# Calculated effective hole mass, band gap and volume per atom for crystals that contain sulfur

For 13 crystals that contain sulfur we have calculated the effective hole mass, band gap and volume per atom with PBEsol, and the runs were done in the unnamed code. The results are tabulated below. Unlike the other columns, the mean atomic mass is not a computed quantity but follows from the formula.

```
crystal      structure  hole mass (mₑ)  mean atomic mass (u)  band gap (eV)  volume per atom (Å³)
Zn6Te3SeS2       P-4m2           0.214                    77           0.91                  23.9
Zn5HgSe2S4          Cm           0.262                    68           1.18                  21.1
In4SeS3             Pm           0.314                    79           0.67                  23.8
MgZn5Se2S4        P3m1           0.380                    53           1.60                  20.8
BeCu2SiSeS3         Cm           0.484                    42           1.17                  17.0
NaGaS2           I-42d           0.618                    39           2.60                  22.5
BaSrZn2S2O2       Amm2           0.642                    56           2.25                  18.0
LiMg2GaS4        I-42m           0.702                    32           3.14                  21.2
KInS2           I4/mcm           0.978                    55           2.15                  24.8
NaLiAl2S4       C222_1           1.081                    27           3.42                  21.7
LiCSN              R3m           1.359                    16           4.30                  20.4
AlInSO2             P1           1.422                    41           1.24                  16.2
Sr2SeSO6           P-1           2.573                    38           3.45                  14.5
```

Of the crystals listed, LiCSN has the largest band gap, at 4.30 eV, whilst In4SeS3 has the smallest, at 0.67 eV. Taken across the table, the crystals with the higher mean atomic mass mostly show the smaller band gap. Compare BaSrZn2S2O2 and BeCu2SiSeS3. Although BaSrZn2S2O2 has the higher mean atomic mass (56 u, with 42 u for BeCu2SiSeS3), its band gap is larger, at 2.25 eV against 1.17 eV. The 3 crystals that contain lithium have a mean band gap of 3.62 eV, against 1.72 eV for the others.